Record of Fermi velocity, net spin moment per atom and degree of spin polarisation near the Fermi level for crystals of four elements

The table below lists the Fermi velocity, net spin moment per atom and degree of spin polarisation near the Fermi level of 8 crystals of four elements, all calculated with revPBE in GPAW 26.7.0. Geometry: relaxed with PBEsol prior to the calculations recorded here. Whether every one of these crystals can actually be made was not settled by the calculations, and some are known only on paper.

```
crystal   structure  mean Fermi velocity (×10⁵ m/s)  net moment per atom (μB)  degree of spin polarisation (%)
ZrVCN          P3m1                            2.68                      0.17                                9
TiCrCN          R3m                            2.69                      0.46                               43
MgCrPBr        Pmm2                            2.77                      1.00                              100
MnNiAsBr       P3m1                            2.78                      0.75                               61
VGaGeC          R3m                            2.85                      0.11                               31
NiIrRuGe       P4mm                            3.01                      0.37                               16
FeCoNiPd       Pmmm                            3.42                      1.38                               58
FeCoNiPt       Pmmm                            3.55                      1.39                               43
```

A larger net spin moment per atom tended to go with a higher degree of spin polarisation near the Fermi level in this table. Against this tendency, the degree of spin polarisation near the Fermi level of FeCoNiPt (43 %) was lower than that of MnNiAsBr (61 %), even though FeCoNiPt had the larger net spin moment per atom (1.39 μB against 0.75 μB). The net spin moment per atom was largest for FeCoNiPt (1.39 μB) and smallest for VGaGeC (0.11 μB).